A look at sheets that contain oxygen through their band gap, electron affinity and ionisation energy

The table below lists the band gap, electron affinity and ionisation energy of 11 sheets that contain oxygen, all calculated with LDA in GPAW. The atomic positions and cell shapes come from an earlier relaxation with rev-vdW-DF2, a different method from the one used for the values themselves.

```
crystal          form  band gap (eV)  electron affinity (eV)  ionisation energy (eV)
SnO      single layer           2.48                    3.18                     5.7
GeSnO2   single layer           1.66                    4.13                     5.8
MoBr2O2      2 layers           0.93                    5.89                     6.8
WO2          3 layers           1.12                    5.34                     6.5
TiGeO3   single layer           1.80                    4.13                     5.9
GeSiO3       2 layers           3.14                    2.54                     5.7
MgPbO2       4 layers           1.93                    2.64                     4.6
BiIO         2 layers           1.41                    5.09                     6.5
PbHClO   single layer           3.21                    2.79                     6.0
HfSnO3       2 layers           2.53                    2.67                     5.2
Sn2PbO3  single layer           2.57                    2.61                     5.2
```

On the whole, the band gap and the electron affinity move in opposite directions: where the band gap is larger, the electron affinity is usually smaller. The tendency does not hold everywhere. Compared with MgPbO2, PbHClO has a larger band gap (3.21 eV against 1.93 eV) but a larger electron affinity (2.79 eV against 2.64 eV).